# Band gaps in crystals that contain boron

For 8 crystals that contain boron I give here the band gaps. The values come from my own calculations with r2SCAN+D3(BJ), run in GPAW 26.7.0. The structures used here had been relaxed beforehand with r2SCAN, not with the method of the calculations themselves. The mean atomic mass in the table is not a result of the calculations. It follows directly from the formula.

| crystal | structure | band gap (eV) | mean atomic mass (u) |
|---|---|---|---|
| AlBN2 | Pmc2_1 | 4.79 | 16.5 |
| Al6GaBP8 | P1 | 1.68 | 30.6 |
| InCu2BS4 | I-4 | 1.55 | 47.6 |
| B5As2P3 | C2 | 1.37 | 29.7 |
| B6AsP5 | Cm | 1.32 | 24.6 |
| AlBSb2 | P-4m2 | 0.15 | 70.3 |
| AlInB2Sb4 | P-4m2 | 0.00 | 81.3 |
| InBSbP | P3m1 | 0.00 | 69.6 |

Where one crystal has a higher mean atomic mass than another, its band gap is usually smaller. Al6GaBP8 has a higher mean atomic mass than B6AsP5 (30.6 u against 24.6 u), yet its band gap is larger: 1.68 eV against 1.32 eV.